### Log entry, crystals of space group P321 that contain fluorine: formation energy and lattice parameter a

Below are calculated formation energy and lattice parameter a for 10 crystals of space group P321 that contain fluorine. The method throughout is PBE+U, and the code is VASP. The mean atomic mass column is taken from the formula, not from any of the runs.

```
crystal   mean atomic mass (u)  formation energy (eV/atom)  a (Å)
LiMnAlF6                    23                       -3.45  8.607
LiMnZnF6                    27                       -2.80  8.818
LiMnGaF6                    27                       -3.04  8.787
NaVCoF6                     27                       -2.87  9.187
LiMnInF6                    32                       -2.96  9.172
MgCrAgF6                    33                       -2.83  9.241
AlNiAgF6                    34                       -2.69  9.014
CaCrInF6                    36                       -3.16  9.856
CdFeAgF6                    43                       -2.28  9.543
VMnTlF6                     47                       -2.79  9.778
```

No crystal in the table has a lattice parameter a above that of CaCrInF6 (9.856 Å) or below that of LiMnAlF6 (8.607 Å). On the whole, the mean atomic mass goes up as the lattice parameter a goes up. Expect some exceptions. Take NaVCoF6 (lattice parameter a 9.187 Å, mean atomic mass 27 u) and AlNiAgF6 (lattice parameter a 9.014 Å, mean atomic mass 34 u). The first has the larger lattice parameter a, but its mean atomic mass is lower, which goes against the trend.

Whether all of these crystals can be made is not something these calculations reveal. Some of them exist only on paper.